The table lists 16 point defects in crystals that contain aluminium together with their distance to the site's neighbours, density of states near the Fermi level and change in volume per atom. All values were calculated with r2SCAN in the unnamed code.

| crystal | crystal structure | defect | mean distance to neighbours (Å) | DOS within 0.4 eV of the Fermi level (states/eV per atom) | change in volume (%) |
|---|---|---|---|---|---|
| Al | I4/mmm | 3.12% Ir | 2.757 | 0.361 | -1.542 |
| TiTaAl2 | P2/m | Ge-doped, cell of 36 atoms | 2.871 | 0.784 | -0.092 |
| AlGaPN | R3m | Si-doped, cell of 28 atoms | 1.908 | 0.132 | 0.022 |
| Al3Ir | P6_3/mmc | 1.85% Ga | 2.757 | 0.191 | 0.039 |
| AlPt3 | P4/mbm | 25% Zn | 2.689 | 0.585 | 0.074 |
| CaAl2 | cubic Laves | Cd-doped, cell of 48 atoms | 2.868 | 0.473 | 0.520 |
| AlCo2Si2 | P-3m1 | Mn-doped, cell of 30 atoms | 2.457 | 0.429 | 0.592 |
| Ti3Ta3Al2C4 | P3m1 | 8.33% Ag | 2.509 | 0.336 | 0.633 |
| NbAl3 | I4/mmm | 3.7% In | 2.879 | 0.163 | 1.131 |
| Al5GaAs3N3 | P3m1 | Te-doped, cell of 48 atoms | 2.590 | 0.067 | 1.724 |
| VAl3 | I4/mmm | 20% Ta | 2.780 | 0.192 | 1.819 |
| Ti2AlC | P6_3/mmc | S-doped, cell of 32 atoms | 2.265 | 0.417 | 2.047 |
| AlCu | C2/m | 6.67% Sn | 2.776 | 0.197 | 2.198 |
| TiAl | P4/mmm | 12.5% Zr | 2.890 | 0.782 | 2.553 |
| Al2Cu | I4/mcm | 25% V | 2.571 | 0.491 | 3.265 |
| Ti3NbAl2N2 | P3m1 | Bi-doped, cell of 32 atoms | 2.678 | 0.411 | 3.871 |

For the distance to the site's neighbours, the two ends of the range are TiAl with 12.5% Zr and Si-doped AlGaPN. TiAl with 12.5% Zr sits at the top with 2.890 Å, and Si-doped AlGaPN sits at the bottom with 1.908 Å. We find no clear trend connecting density of states near the Fermi level and distance to the site's neighbours for these crystals. Of the crystals in the table, 3 contain nitrogen. These have a mean distance to the site's neighbours of 2.392 Å. The other crystals have a mean of 2.698 Å.